### Table: lattice parameter c and mean nearest-neighbour distance for crystals of space group P6_3/mmc that contain silicon

The table lists lattice parameter c and mean nearest-neighbour distance for 6 crystals of space group P6_3/mmc that contain silicon, calculated with PBEsol in ABINIT. The calculations do not produce the mean atomic mass. The formula determines it.

```
crystal  mean atomic mass (u)  c (Å)  mean nearest-neighbour distance (Å)
HfBeSi                  71.86  7.047                                 2.34
Si                      28.09  6.321                                 2.35
MgHfSi                  76.96  6.099                                 2.70
ScHfSi                  83.84  5.751                                 2.75
ZrSi                    59.65  5.247                                 2.62
CoSi                    43.51  4.440                                 2.22
```

Of all entries, HfBeSi has the largest lattice parameter c, 7.047 Å, and CoSi the smallest, 4.440 Å. In this set, lattice parameters c do not follow mean atomic masses in any clear way.